Band gaps of crystals of space group C2

For 15 crystals of space group C2, the band gaps were calculated with GPAW at the LDA level and are given in the table. Before the calculations, the structures were relaxed using PBEsol. The mean atomic mass is not a result of the calculations. It follows directly from the chemical formula.

| crystal | mean atomic mass (u) | band gap (eV) |
|---|---|---|
| Cd2Ge2BiAs2P | 95 | 0.0 |
| Ag4SiGePb2S8 | 75 | 0.0 |
| PtSn3Se2S6 | 75 | 0.7 |
| MgGePb2N4 | 71 | 0.0 |
| Al3GaTe2Se2 | 70 | 0.0 |
| CrCdSi | 64 | 0.0 |
| ZrTiSi2Ge2 | 57 | 0.0 |
| Al2Ag2SeS3 | 56 | 1.5 |
| Nb2ZnCdS7 | 53 | 0.6 |
| AuBiP2O7 | 53 | 3.1 |
| Si3PbO8 | 35 | 1.9 |
| KLiNb2O6 | 33 | 3.6 |
| Ti4GeSnO12 | 32 | 3.5 |
| Si3SnO8 | 28 | 3.4 |
| Si3GeO8 | 24 | 4.7 |

There is a tendency for the mean atomic mass to be lower in crystals whose band gap is larger. One exception is PtSn3Se2S6. Its band gap is larger than that of ZrTiSi2Ge2 (0.7 eV against 0.0 eV), but its mean atomic mass, 75 u, is higher than that of ZrTiSi2Ge2, 57 u. The band gap decreases steadily along Si3GeO8 4.7 eV, Si3SnO8 3.4 eV, Si3PbO8 1.9 eV, in which a single element is replaced by the heavier members of its group.